Using CP2K 2026.2 with PBE+D3, the longitudinal speed of sound, Poisson's ratio and transverse speed of sound were calculated for 18 crystals that contain aluminium. The table below shows what came out.

| crystal | structure | longitudinal speed of sound (km/s) | Poisson's ratio | transverse speed of sound (km/s) |
|---|---|---|---|---|
| AlInCu2Te4 | I-4 | 3.80 | 0.330 | 1.91 |
| AlInBiAs | Pmm2 | 3.67 | 0.291 | 1.99 |
| InAlSb2 | R3m | 4.00 | 0.272 | 2.24 |
| AlTlAsP | P3m1 | 4.19 | 0.288 | 2.28 |
| AlGaIn2S6 | R3 | 5.17 | 0.353 | 2.46 |
| Al3InSb2As2 | Pmm2 | 4.71 | 0.264 | 2.67 |
| Al2Ga3Sb3N2 | Imm2 | 4.81 | 0.277 | 2.67 |
| AlIn2AsP2 | P3m1 | 4.98 | 0.285 | 2.73 |
| Al3GaSb2As2 | Pm | 4.96 | 0.250 | 2.86 |
| Al2Ga3Sb3P2 | Imm2 | 4.91 | 0.242 | 2.86 |
| Al4Sb2AsP | Pm | 5.47 | 0.255 | 3.14 |
| Al4SbAs3 | Amm2 | 5.49 | 0.253 | 3.15 |
| AlGa2As2P | I-4m2 | 5.50 | 0.242 | 3.21 |
| AlInP2 | R3m | 5.80 | 0.276 | 3.23 |
| AlAs | zinc blende | 5.84 | 0.255 | 3.35 |
| AlBSbAs | R3m | 5.70 | 0.212 | 3.45 |
| AlBAs2 | P-4m2 | 6.38 | 0.212 | 3.86 |
| Al5GaAsPN4 | P3 | 7.88 | 0.256 | 4.51 |

Among these crystals, the transverse speed of sound is highest for Al5GaAsPN4, where it reaches 4.51 km/s. It is lowest for AlInCu2Te4, at 1.91 km/s. Comparing any two crystals in the table, the one with the higher transverse speed of sound will usually have the higher longitudinal speed of sound too. This is a general pattern rather than a rule without exceptions. One exception is given by Al2Ga3Sb3P2 and AlGaIn2S6, with values of transverse speed of sound of 2.86 km/s and 2.46 km/s and values of longitudinal speed of sound of 4.91 km/s and 5.17 km/s. Here the crystal with the higher transverse speed of sound, Al2Ga3Sb3P2, has the lower longitudinal speed of sound. On average, the transverse speed of sound is 2.46 km/s for the 7 crystals that contain indium and 3.21 km/s for all the others.